We calculate the band gap, effective electron mass and effective hole mass of 8 crystals of three elements with PBE, using CP2K 2026.2, and collect the results in the table below. The crystal structures were relaxed with r2SCAN before these calculations. You do not need a calculation for the mean atomic mass, since the formula already gives it.

| crystal | band gap (eV) | mean atomic mass (u) | electron mass (mₑ) | hole mass (mₑ) |
|---|---|---|---|---|
| CrPO4 (Cmcm) | 1.00 | 24.49 | 1.1 | 2.19 |
| Si2GeO6 (C2/c) | 3.61 | 24.98 | 0.5 | 2.24 |
| HfAl2O5 (Cmcm) | 5.31 | 39.06 | 0.4 | 1.09 |
| Mg2SiO4 (Pnma) | 4.87 | 20.10 | 0.4 | 2.10 |
| HfSiS4 (I4_1/amd) | 1.54 | 55.80 | 0.4 | 0.96 |
| MgZn4O5 (P6_3mc) | 1.06 | 36.58 | 0.2 | 0.86 |
| Mg3Zn5Se8 (Pm) | 1.69 | 64.47 | 0.1 | 0.39 |
| Al3Sb2As (Cm) | 0.76 | 66.56 | 0.1 | 0.19 |

As the effective electron mass rises, the effective hole mass tends to rise too. CrPO4 and Si2GeO6 go against the tendency. The effective electron mass of CrPO4 is larger (1.1 mₑ, compared with 0.5 mₑ), and still its effective hole mass is smaller: 2.19 mₑ compared with 2.24 mₑ.

Averaged over the 5 crystals that contain oxygen, the effective hole mass comes to 1.70 mₑ. The other crystals give a mean of 0.51 mₑ. The effective hole mass is largest for Si2GeO6, at 2.24 mₑ, and smallest for Al3Sb2As, at 0.19 mₑ.